Point defects in crystals that contain nitrogen compared by distance to the site's neighbours and maximum gap near the Fermi level

We calculated the distance to the site's neighbours and maximum gap near the Fermi level of 13 point defects in crystals that contain nitrogen with r2SCAN, using the unnamed plane-wave code, and list them in the table.

| crystal | crystal structure | defect | mean distance to neighbours (Å) | max. gap near the Fermi level (eV) |
|---|---|---|---|---|
| Hf3N4 | I-43d | Bi-doped, cell of 28 atoms | 2.45 | 0.521 |
| YScInN3 | Imm2 | Sn-doped, cell of 54 atoms | 2.29 | 1.637 |
| TaNO | P2_1/c | As-doped, cell of 24 atoms | 2.33 | 1.447 |
| BN | wurtzite | In-doped, cell of 72 atoms | 1.92 | 5.563 |
| ZnAl6SiN8 | Pm | C-doped, cell of 32 atoms | 1.97 | 2.568 |
| Al5GaN6 | P3m1 | O-doped, cell of 48 atoms | 1.95 | 3.458 |
| PtN2 | Pa-3 | Sn-doped, cell of 24 atoms | 2.16 | 1.366 |
| Si3N4 | P6_3/m | 8.33% Pb | 2.05 | 2.980 |
| ZnSiN2 | Pna2_1 | Sb-doped, cell of 32 atoms | 2.05 | 2.100 |
| CuPN2 | I-42d | 25% Ge | 2.34 | 1.138 |
| Mg2InSbN4 | Pmn2_1 | Ga-doped, cell of 64 atoms | 1.98 | 1.449 |
| Y3Sc4N7 | C2/m | 8.33% Ca | 2.44 | 0.589 |
| Ta3NbN4O4 | Cm | 12.5% C | 1.99 | 1.255 |

Of the crystals in the table, In-doped BN has the largest maximum gap near the Fermi level, at 5.563 eV, while Bi-doped Hf3N4 has the smallest, at 0.521 eV. The distance to the site's neighbours and the maximum gap near the Fermi level largely run against each other: a larger distance to the site's neighbours usually comes with a smaller maximum gap near the Fermi level. Not every pair fits, however. Compared with Ta3NbN4O4 with 12.5% C, Sn-doped YScInN3 has the larger distance to the site's neighbours, 2.29 Å against 1.99 Å, and still its maximum gap near the Fermi level of 1.637 eV is larger than the 1.255 eV of Ta3NbN4O4 with 12.5% C. The comparison of Si3N4 with 8.33% Pb and Ga-doped Mg2InSbN4 gives one more exception, because Si3N4 with 8.33% Pb has the larger distance to the site's neighbours (2.05 Å against 1.98 Å) and still a maximum gap near the Fermi level that is larger, namely 2.980 eV for Si3N4 with 8.33% Pb compared with 1.449 eV for Ga-doped Mg2InSbN4.